We calculated the estimated Vickers hardness, effective electron mass and elastic constant C33 of 8 crystals that contain arsenic with PBE, using VASP. The results are summarized in the table. The calculations do not settle whether these crystals can all be made, and some are purely hypothetical.

```
crystal     structure  estimated Vickers hardness (GPa)  electron mass (mₑ)  C33 (GPa)
AlB2AsP2         P3m1                                13                0.38      288.4
GaBAs2          P-4m2                                10                0.25      168.3
Ga7As2P5          R3m                                 7                0.08      153.5
Al4As3P           R3m                                 6                0.33      142.4
GaAlAs2          P3m1                                 6                0.06      140.4
Al2InAsP2        P3m1                                 6                0.36      139.2
Al6Sb2As3P       P3m1                                 5                0.14      131.4
Al4Sb2AsP       P-42m                                 5                0.14       92.6
```

Of all entries, Al4Sb2AsP shows the lowest elastic constant C33, 92.6 GPa, while AlB2AsP2 shows the highest, 288.4 GPa. In most cases, a crystal whose elastic constant C33 is higher also has a higher estimated Vickers hardness.